Crystals that contain indium: band gaps

For 14 crystals that contain indium I ran vdW-DF calculations in SIESTA. The table shows the resulting band gaps. The structures were relaxed beforehand with PBE, not with the method used for these values. The mean atomic mass column comes straight from the chemical formula, not from the calculations.

| crystal | structure | band gap (eV) | mean atomic mass (u) |
|---|---|---|---|
| In2Au4Pd3Sb3 | P3m1 | 0.00 | 141.84 |
| In2AsP | Cm | 0.00 | 83.88 |
| Ga2In3As4P | R3m | 0.00 | 81.46 |
| AlInSbN | P3m1 | 0.00 | 69.39 |
| GaInO3 | R-3c | 1.28 | 46.51 |
| Sc2AlIn3N6 | P2/m | 0.81 | 45.45 |
| NbInO4 | P2_1/c | 2.33 | 45.29 |
| YSc2InN4 | I-4m2 | 0.89 | 43.71 |
| NaInO2 | R-3m | 2.06 | 42.45 |
| ScInO3 | R-3c | 2.06 | 41.55 |
| AlInO3 | R-3c | 2.14 | 37.96 |
| AlInO3 | I4/mcm | 0.84 | 37.96 |
| Al5Ga2InN8 | P-42m | 2.68 | 31.33 |
| Al3InO6 | Cm | 2.68 | 29.18 |

Crystals with a larger band gap mostly have a lower mean atomic mass, though not in every case. It doesn't hold for every pair. For NbInO4 I get a band gap of 2.33 eV and a mean atomic mass of 45.29 u, for AlInO3 (I4/mcm) a band gap of 0.84 eV and a mean atomic mass of 37.96 u, so NbInO4 has the larger band gap but its mean atomic mass is higher. I get a mean band gap of 1.91 eV for the 7 crystals that contain oxygen and 0.63 eV for all others.